### Calculated electron affinity and band gap for single layers

Table of electron affinity and band gap for 12 single layers. The calculations were done in the unnamed code with r2SCAN+D4.

| crystal | electron affinity (eV) | band gap (eV) |
|---|---|---|
| Bi5SbTe9 | 4.3 | 1.133 |
| Sb2Te3 | 4.2 | 0.933 |
| AlIn5TeSe3S2 | 4.1 | 1.920 |
| CdCl2 | 3.7 | 4.702 |
| GaSe | 3.5 | 2.573 |
| MgCdI4 | 3.8 | 2.805 |
| Bi2Te3 | 4.4 | 1.154 |
| AlN | 2.1 | 3.469 |
| AlCl3 | 2.0 | 6.313 |
| Cu2SO4 | 3.0 | 2.414 |
| GaN | 2.8 | 2.767 |
| InS | 3.6 | 2.369 |

AlCl3 comes out with the largest band gap, 6.313 eV. The smallest band gap belongs to Sb2Te3, at 0.933 eV. In most cases the crystal with the larger band gap has the smaller electron affinity. CdCl2 and Cu2SO4 don't fit this. The band gap of CdCl2 is larger (4.702 eV vs. 2.414 eV), but its electron affinity of 3.7 eV is larger than the 3.0 eV of Cu2SO4.